Using the unnamed code at the r2SCAN level, we calculated the maximum shift of a host atom, outward shift of the neighbours, defect formation energy and density of states near the Fermi level of 8 point defects in crystals that contain titanium. The table summarizes the results.

```
crystal      crystal structure                                                                   defect  max. shift of a host atom (Å)  mean outward shift of neighbours (Å)  defect formation energy (eV)  DOS within 0.4 eV of the Fermi level (states/eV per atom)
Ti4Al2WC3                  R3m                               Ti vacancy (site 4 of 4), cell of 39 atoms                           0.06                                 0.049                         5.414                                                      0.368
Ti2NbSi2                P4/mbm                                             Si vacancy, cell of 29 atoms                           0.05                                 0.000                         3.551                                                      0.592
ZrTi4N5                   I4/m                      N vacancy (next to 5 Ti and 1 Zr), cell of 29 atoms                           0.10                                 0.082                         3.190                                                      0.438
ZrTiSi4                   F222               Si vacancy (next to 9 Si, 2 Ti and 3 Zr), cell of 35 atoms                           0.11                                −0.010                         2.258                                                      0.399
TiP                  rock salt                                              P vacancy, cell of 31 atoms                           0.16                                 0.161                         2.230                                                      0.633
Ti3WSi8                   Amm2                         W-on-Ti antisite (site 2 of 2), cell of 36 atoms                           0.22                                −0.020                         2.159                                                      0.378
TiTaSi4                   Amm2                                      Ta-on-Ti antisite, cell of 30 atoms                           0.04                                 0.028                         0.988                                                      0.394
Zr3TiPt4Si4                 Pm  Ti-on-Zr antisite (next to 6 Pt, 5 Si, 2 Ti and 2 Zr), cell of 24 atoms                           0.06                                −0.023                         0.578                                                      0.315
```

The W-on-Ti antisite in Ti3WSi8 has the largest maximum shift of a host atom in the table at 0.22 Å, while the Ta-on-Ti antisite in TiTaSi4 has the smallest at 0.04 Å. Knowing the density of states near the Fermi level of a crystal in this table says little about its maximum shift of a host atom.